# Maximum zone-centre phonon frequency without LO shift, elastic constant C44, longitudinal speed of sound and elastic constant C11 of crystals that contain titanium: calculated values

For 9 crystals that contain titanium, the maximum zone-centre phonon frequency without LO shift, elastic constant C44, longitudinal speed of sound and elastic constant C11 were calculated with LDA, using GPAW. The results are collected in the following table.

<table>
<tr><th>crystal</th><th>structure</th><th>max. phonon at Γ, no LO shift (cm⁻¹)</th><th>C44 (GPa)</th><th>longitudinal speed of sound (km/s)</th><th>C11 (GPa)</th></tr>
<tr><td>TiAlAu</td><td>half-Heusler</td><td>286</td><td>76.90</td><td>5.15</td><td>199</td></tr>
<tr><td>TiTaNb2</td><td>Heusler</td><td>215</td><td>19.74</td><td>4.54</td><td>231</td></tr>
<tr><td>TiGaNi2</td><td>Heusler</td><td>261</td><td>106.24</td><td>5.90</td><td>239</td></tr>
<tr><td>TiRhAs</td><td>half-Heusler</td><td>265</td><td>77.63</td><td>5.85</td><td>240</td></tr>
<tr><td>TiIrSb</td><td>half-Heusler</td><td>234</td><td>75.48</td><td>5.04</td><td>264</td></tr>
<tr><td>Ti2MnCr</td><td>Heusler</td><td>283</td><td>25.88</td><td>6.18</td><td>300</td></tr>
<tr><td>TiTaMo2</td><td>Heusler</td><td>274</td><td>38.34</td><td>5.09</td><td>330</td></tr>
<tr><td>PbTiO3</td><td>cubic perovskite</td><td>507</td><td>103.31</td><td>6.35</td><td>349</td></tr>
<tr><td>TiCoP</td><td>half-Heusler</td><td>350</td><td>124.28</td><td>7.88</td><td>356</td></tr>
</table>

Crystals with a higher maximum zone-centre phonon frequency without LO shift tended to have a higher longitudinal speed of sound as well. This did not hold for TiAlAu and TiGaNi2. The maximum zone-centre phonon frequency without LO shift of TiAlAu was higher (286 cm⁻¹ against 261 cm⁻¹), while its longitudinal speed of sound was lower (5.15 km/s against 5.90 km/s). The maximum zone-centre phonon frequency without LO shift ranged from 215 cm⁻¹ for TiTaNb2 to 507 cm⁻¹ for PbTiO3.